**Calculated shear modulus, elastic constant C12 and elastic constant C33 of crystals of space group R-3m**

For this exercise, 15 crystals of space group R-3m were calculated with PBEsol in the unnamed plane-wave code, and the table gives their shear modulus, elastic constant C12 and elastic constant C33.

```
crystal,shear modulus (GPa),C12 (GPa),C33 (GPa)
NaAsSe2,27.5,23.6,66.22
Ca3MgC4N8,21.9,39.3,236.36
Si4Ge,59.9,50.0,184.54
KSbO2,38.7,56.1,118.45
ThB2C,129.5,66.9,346.33
Ni3Sn2P2,42.0,95.4,189.40
ThGa2C,39.3,102.5,114.13
ZrNiSi4,75.7,106.1,297.05
Ta2CS,104.0,108.3,367.06
MgGa3Ni4,53.6,114.4,256.66
Al4InN5,177.9,127.9,585.32
Sc2AlInN4,124.1,133.5,423.33
Al4CoIr2,75.6,133.6,278.19
ZrSi5N8,181.9,141.4,497.74
TaNbC2,221.1,172.5,565.32
```

Crystals with a higher elastic constant C33 mostly have a higher shear modulus as well. A case that runs against it is Ca3MgC4N8, whose elastic constant C33 of 236.36 GPa exceeds the 114.13 GPa of ThGa2C, while its shear modulus of 21.9 GPa is lower than the value for ThGa2C, 39.3 GPa. Looking down the shear modulus column, the largest value belongs to TaNbC2 (221.1 GPa) and the smallest to Ca3MgC4N8 (21.9 GPa).